**Crystals with the half-Heusler structure: minimum direct gap and lattice parameter a**

The values of minimum direct gap and lattice parameter a in this table are calculated, not measured. They come from AM05 runs in Quantum ESPRESSO 7.5 for 9 crystals with the half-Heusler structure.

| crystal | minimum direct gap (eV) | a (Å) |
|---|---|---|
| VFeSb | 0.971 | 5.7120 |
| VFeP | 0.992 | 5.2711 |
| VRuSb | 1.059 | 5.9660 |
| ZrCoBi | 1.757 | 6.1305 |
| ZrCoSb | 1.796 | 6.0121 |
| ZrCoAs | 1.983 | 5.7623 |
| PbClF | 4.097 | 6.5366 |
| SrHF | 4.672 | 5.7973 |
| BaClF | 6.067 | 6.8549 |

In this table, the minimum direct gap tends to be larger where the lattice parameter a is larger. ZrCoBi and SrHF do not fit the tendency. The lattice parameter a is 6.1305 Å for ZrCoBi and 5.7973 Å for SrHF. The minimum direct gap is 1.757 eV for ZrCoBi and 4.672 eV for SrHF, so the minimum direct gap of ZrCoBi is smaller. The minimum direct gap ranges from 0.971 eV for VFeSb to 6.067 eV for BaClF. In the series ZrCoAs 1.983 eV, ZrCoSb 1.796 eV, ZrCoBi 1.757 eV, one element moves down its group of the periodic table. The minimum direct gap falls at each step.